The table below lists the formation energy, density, bulk modulus and lattice parameter a of 16 crystals of space group P-42m, which we calculate with SevenNet-0 in SevenNet.

```
crystal     formation energy (eV/atom)  density (g/cm³)  bulk modulus (GPa)  a (Å)
ZrHf2NbO8                       -3.163              8.2                 168  5.089
YGa2InN4                        -0.501              5.7                 124  4.839
ScGa2InN4                       -0.607              5.5                 145  4.740
MgZn2CdO4                       -1.632              5.1                 116  4.769
In4SbAsP2                       -0.164              5.0                  44  6.156
MgCd2Cu3P4                      -0.057              5.0                  80  5.706
Ga4SbAsP2                       -0.306              4.8                  61  5.684
MgZn2CuO4                       -1.463              4.8                 127  4.583
YAl2InN4                        -0.939              4.7                 146  4.746
Mg2CdCu3P4                      -0.163              4.4                  81  5.660
ScAl2InN4                       -1.057              4.4                 167  4.654
Si5Sn2C                          0.268              4.0                  75  5.237
Si5GeSn2                         0.102              3.9                  65  5.706
MgZn6CdS8                       -0.854              3.8                  66  5.543
CaZn6CdS8                       -0.889              3.7                  63  5.622
Al4SbAsP2                       -0.456              3.3                  75  5.693
```

The bulk modulus ranges from 44 GPa for In4SbAsP2 to 168 GPa for ZrHf2NbO8. The lattice parameter a and the bulk modulus largely run against each other: a larger lattice parameter a usually comes with a lower bulk modulus. Compared with CaZn6CdS8, MgCd2Cu3P4 has a larger lattice parameter a, 5.706 Å against 5.622 Å, but a bulk modulus that is higher, 80 GPa against 63 GPa. Of the crystals in the table, 4 contain nitrogen. Their mean bulk modulus is 146 GPa, that of the others 85 GPa. The series Al4SbAsP2 75 GPa, Ga4SbAsP2 61 GPa, In4SbAsP2 44 GPa differs only in one element, taken from successive rows of one group, and the bulk modulus falls throughout.